Calculated electron affinity and minimum direct gap are given for 6 films with (010) faces that contain nitrogen. The calculations used PBE and were run in VASP 6.6.1.

```
crystal            crystal structure    film  electron affinity (eV)  minimum direct gap (eV)
YSc4N5(010)                     Immm   6.9 Å                   3.196                      0.2
ScAlIn2N4(010)                    Cm   5.2 Å                   3.928                      0.7
YScAlInN4(010)                    Cm   7.0 Å                   2.767                      1.5
YAl3N4(010)                       Cm   8.2 Å                   2.426                      1.9
AlGaIn3As3N2(010)                 Cm   3.9 Å                   3.653                      2.0
MgGeN2(010)                   Pna2_1  10.0 Å                   3.422                      2.1
```

In this table the electron affinity is largest for ScAlIn2N4(010) and smallest for YAl3N4(010), with values of 3.928 eV and 2.426 eV. Within this set, the electron affinity does not follow the minimum direct gap in any evident way. A mean electron affinity of 2.796 eV is found for the 3 crystals that contain yttrium, and one of 3.668 eV for the rest.